Table of band gap and effective hole mass for crystals that contain carbon

For each of 6 crystals that contain carbon, the following table gives the band gap and effective hole mass as calculated with PBEsol+D3 in GPAW. Structural relaxation had been carried out separately with HSE06+D3, prior to the calculations reported here.

| crystal | structure | band gap (eV) | hole mass (mₑ) |
|---|---|---|---|
| CS2 | Pnma | 3.31 | 2.3 |
| Te2C | Pnma | 1.16 | 0.8 |
| Se2C | Pnma | 2.52 | 1.7 |
| CO2 | Pnma | 7.68 | 4.3 |
| CS2 | Cmce | 3.41 | 1.7 |
| CS2 | Pbcn | 3.20 | 1.5 |

With 7.68 eV, CO2 shows the largest band gap in the table, while the smallest band gap, 1.16 eV, belongs to Te2C. There is a general tendency for the effective hole mass to be larger where the band gap is larger. An exception is CS2 (Cmce): its band gap (3.41 eV) is larger than that of CS2 (Pnma) (3.31 eV), yet its effective hole mass, 1.7 mₑ, is smaller than that of CS2 (Pnma) (2.3 mₑ).